Computed work function and density of states near the Fermi level of films with (110) faces

This table holds work function and density of states near the Fermi level of 9 films with (110) faces. None of it is measured. I calculated everything with r2SCAN in VASP 6.6.1. The geometries come from an earlier PBE relaxation.

| crystal | crystal structure | film | work function (eV) | DOS within 0.2 eV of the Fermi level (states/eV per atom) |
|---|---|---|---|---|
| Ta(110) | bcc | 18.8 Å | 4.8 | 1.272 |
| Mo(110) | bcc | 13.4 Å | 4.6 | 0.733 |
| NbAlRu2(110) | Heusler | 8.7 Å | 4.5 | 0.522 |
| LuInAu2(110) | Heusler | 9.8 Å | 4.2 | 0.507 |
| PdBi2(110) | C2/m | 8.2 Å | 4.2 | 0.440 |
| Al3NiRu(110) | I4mm | 6.5 Å | 4.7 | 0.432 |
| LuAuSn(110) | half-Heusler | 9.4 Å | 4.0 | 0.377 |
| AgPb(110) | – | 13 Å, Ag at the surface | 4.0 | 0.372 |
| LaC2(110) | I4/mmm | 11.2 Å | 2.3 | 0.360 |

A larger work function tends to go with a higher density of states near the Fermi level, though not in every case. Al3NiRu(110) and NbAlRu2(110) go against this. Al3NiRu(110) has the larger work function (4.7 eV against 4.5 eV), yet its density of states near the Fermi level is lower: 0.432 states/eV per atom against 0.522 states/eV per atom. The density of states near the Fermi level ranges from 0.360 states/eV per atom for LaC2(110) to 1.272 states/eV per atom for Ta(110).